**Minimum optical phonon frequency, Young's modulus, maximum zone-centre phonon frequency without LO shift and bulk modulus of crystals that contain calcium, calculated values**

I computed the minimum optical phonon frequency, Young's modulus, maximum zone-centre phonon frequency without LO shift and bulk modulus for 14 crystals that contain calcium with MACE-MPA-0, using MACE, and collect the results in the following table.

```
crystal,structure,min. optical phonon at Γ (cm⁻¹),Young's modulus (GPa),"max. phonon at Γ, no LO shift (cm⁻¹)",bulk modulus (GPa)
CaLaTi2O6,Fm-3m,-189.94,243.9,744.6,197.9
CaTaB4C4,P4/m,34.56,194.0,1325.1,206.2
SrCaRu2O6,Amm2,104.37,175.3,551.6,150.7
BaCaNb2O6,P4/mmm,-120.70,169.2,620.1,170.0
SrCa2Cu3O6,Cmmm,91.13,168.2,539.7,122.1
CaLu2CrO6,R-3,122.75,138.7,606.8,114.9
SrCaZr2O6,Pmm2,80.78,120.4,752.1,120.1
CaTi2SnO6,Amm2,101.11,111.7,795.2,77.3
CaEuMn4P4,P2/m,93.45,111.2,330.2,71.1
CaAl8InCo2,Cmmm,28.28,97.0,445.4,78.2
CaZn6O7,Imm2,53.41,91.2,517.2,114.7
Ca2Mg4Bi3As,Cm,41.22,55.2,255.7,37.5
CaLaMg4,F-43m,98.95,49.4,264.9,31.0
CaCu2SnSe4,I-42m,40.66,26.1,215.2,46.7
```

The maximum zone-centre phonon frequency without LO shift is highest for CaTaB4C4, with 1325.1 cm⁻¹, and lowest for CaCu2SnSe4, with 215.2 cm⁻¹. In most cases, the crystal with the higher Young's modulus also has the higher maximum zone-centre phonon frequency without LO shift. The tendency does not hold for SrCaRu2O6 and CaTi2SnO6: although the Young's modulus of SrCaRu2O6 (175.3 GPa) is higher than that of CaTi2SnO6 (111.7 GPa), the maximum zone-centre phonon frequency without LO shift of SrCaRu2O6 (551.6 cm⁻¹) is lower than that of CaTi2SnO6 (795.2 cm⁻¹). Although CaTi2SnO6 and CaEuMn4P4 have nearly equal Young's moduli, 111.7 GPa and 111.2 GPa, their maximum zone-centre phonon frequencies without LO shift of 795.2 cm⁻¹ and 330.2 cm⁻¹ are clearly different. The phonon frequencies in the table include a negative value. By convention this denotes an imaginary frequency, and an imaginary frequency shows that the structure is not stable as given.